### Fermi velocity and density of states near the Fermi level for a set of crystals that contain nitrogen

The table below gives calculated values of the Fermi velocity and density of states near the Fermi level for 10 crystals that contain nitrogen. All calculations used revPBE as implemented in ABINIT 10.8.3. Structural relaxation had been carried out beforehand with PBEsol.

| crystal | structure | mean Fermi velocity (×10⁵ m/s) | DOS within 0.2 eV of the Fermi level (states/eV per atom) |
|---|---|---|---|
| TiMoN2 | P-6m2 | 2.083 | 0.34 |
| VN | rock salt | 4.445 | 0.83 |
| Co2IN | P-4m2 | 1.983 | 1.07 |
| TiN | rock salt | 7.241 | 0.41 |
| ZrN | rock salt | 10.284 | 0.33 |
| MoN | wurtzite | 3.699 | 0.72 |
| NbN | NiAs type | 4.759 | 0.20 |
| HfN | rock salt | 10.968 | 0.30 |
| WN | wurtzite | 3.980 | 0.68 |
| TiNbCN | R3m | 6.355 | 0.34 |

- The density of states near the Fermi level ranges from 0.20 states/eV per atom for NbN to 1.07 states/eV per atom for Co2IN.
- There is a clear tendency for the density of states near the Fermi level to be lower in crystals whose Fermi velocity is higher.
- One departure from this trend involves VN and TiMoN2: although the Fermi velocity of VN is higher (4.445 ×10⁵ m/s versus 2.083 ×10⁵ m/s), its density of states near the Fermi level, 0.83 states/eV per atom, is higher than that of TiMoN2, 0.34 states/eV per atom.
- A steady fall of the density of states near the Fermi level is seen when one element is replaced by the next heavier one of its group: TiN 0.41 states/eV per atom, ZrN 0.33 states/eV per atom, HfN 0.30 states/eV per atom.